# Work function and density of states near the Fermi level of films with (11-20) faces

Here you find calculated work function and density of states near the Fermi level for 10 films with (11-20) faces. The method is LDA, and the program is Quantum ESPRESSO 7.5. The crystal structures were relaxed beforehand with another method, PBE.

| crystal | crystal structure | film | work function (eV) | DOS within 0.2 eV of the Fermi level (states/eV per atom) |
|---|---|---|---|---|
| Ta2V3B10(11-20) | – | 8 Å, Ta at the surface | 4.9 | 0.26 |
| Cu(11-20) | hcp | 7.7 Å | 4.8 | 0.39 |
| NbMoN2(11-20) | P-6m2 | 8.9 Å | 4.5 | 0.44 |
| TaN(11-20) | WC type | 10.3 Å | 4.7 | 0.44 |
| MoC(11-20) | WC type | 10.2 Å | 4.6 | 0.46 |
| TaNb2N3(11-20) | – | 9 Å, Ta at the surface | 4.7 | 0.57 |
| NbN(11-20) | WC type | 8.9 Å | 4.3 | 0.58 |
| Cu2Pt(11-20) | P-3m1 | 6.7 Å | 5.1 | 0.64 |
| HfWC(11-20) | P3m1 | 7.8 Å | 3.8 | 0.72 |
| Ni(11-20) | – | 8 Å, Ni at the surface | 4.9 | 1.91 |

Ni(11-20) has the highest density of states near the Fermi level in the table, with 1.91 states/eV per atom. Ta2V3B10(11-20) has the lowest density of states near the Fermi level, with 0.26 states/eV per atom. Work function and density of states near the Fermi level seem unrelated in this set of crystals. Neither follows the other in a clear way.